Crystals of three elements and their calculated mean nearest-neighbour distance and minimum optical phonon frequency

The table below collects the mean nearest-neighbour distance and minimum optical phonon frequency of 11 crystals of three elements, all of which were calculated at the MACE-MPA-0 level with MACE.

```
crystal    structure  mean nearest-neighbour distance (Å)  min. optical phonon at Γ (cm⁻¹)
Li2AgSb      Heusler                               2.8376                            38.05
MoSiGe          C2/m                               2.6147                           155.23
TiIn3O6           R3                               2.0759                           105.27
CaTe4S          Cmcm                               2.7041                           -35.92
InPd2Sn       P4/mmm                               2.8382                            42.22
Y2MgTe4        P-6m2                               2.8833                            34.98
SnSiO4        P6_3mc                               1.6704                          -133.39
LiCo2Ge      Heusler                               2.4401                           187.67
LaYO3           P3m1                               2.3431                           106.79
TaNbSe5         Pmm2                               2.4787                           -60.31
Fe3Co2Cu7      P-4m2                               2.5148                            91.15
```

Across the table, the minimum optical phonon frequency and the mean nearest-neighbour distance appear largely unrelated. At one end of the range of mean nearest-neighbour distances stands Y2MgTe4 with 2.8833 Å, at the other SnSiO4 with 1.6704 Å. Following common practice, imaginary phonon frequencies are listed as negative numbers in the table, so any negative entry signals that the structure, as given, is not stable.